## The change in volume per atom and distance to the site's neighbours of point defects in crystals that contain gallium

In the following table I have gathered the change in volume per atom and distance to the site's neighbours of 13 point defects in crystals that contain gallium, which were obtained from r2SCAN calculations carried out in VASP.

| crystal | crystal structure | defect | change in volume (%) | mean distance to neighbours (Å) |
|---|---|---|---|---|
| Ga2In2SbAs3 | Amm2 | 25% Pb | 2.6 | 2.79 |
| Al2Ga2Sb3As | Pm | 25% Pb | 4.4 | 2.88 |
| GaInSb2 | P3m1 | Cd-doped, cell of 36 atoms | -0.6 | 2.78 |
| GaIn5N6 | P3m1 | Zn-doped, cell of 36 atoms | -1.4 | 2.04 |
| Al2Ga2SnO8 | C2/m | 6.25% Cl | 7.3 | 2.47 |
| GaAgO2 | R-3m | 25% Hg | 2.6 | 2.24 |
| ZrGa2 | Cmmm | 12.5% Hf | -0.4 | 2.93 |
| GaFe3 | Fm-3m | 25% Sn | 3.3 | 2.60 |
| AlGa2SbP2 | P3m1 | Ge-doped, cell of 24 atoms | 0.7 | 2.42 |
| GaAlP2 | R3m | Hg-doped, cell of 32 atoms | 1.2 | 2.52 |
| GaP | wurtzite | Sn-doped, cell of 36 atoms | 1.6 | 2.53 |
| AlGa5N6 | R3 | 20% Fe | 0.6 | 1.97 |
| Ga2HgS4 | I-4 | Cd-doped, cell of 35 atoms | 0.0 | 2.54 |

The change in volume per atom ranges from -1.4 % for Zn-doped GaIn5N6, which has the smallest change in volume per atom, up to 7.3 % for Al2Ga2SnO8 with 6.25% Cl, which has the largest change in volume per atom. There is no clear link between the change in volume per atom and the distance to the site's neighbours in the data collected here.